# Crystals of two elements: density and longitudinal speed of sound

The table covers 8 crystals of two elements. Its columns give the density and longitudinal speed of sound, as calculated with rev-vdW-DF2 in VASP 6.6.1.

```
crystal             density (g/cm³)  longitudinal speed of sound (km/s)
CdTe (wurtzite)                5.63                                 3.1
CdSe (zinc blende)             5.46                                 3.5
GeSe (NiAs type)               5.48                                 4.2
Pd3Pt (Cu3Au type)            14.24                                 4.4
MnPt3 (Cu3Au type)            17.88                                 4.5
InN (rock salt)                8.33                                 6.0
AlCo (CsCl type)               6.26                                 7.3
BP (wurtzite)                  2.97                                11.3
```

The density does not follow the longitudinal speed of sound in any clear way here.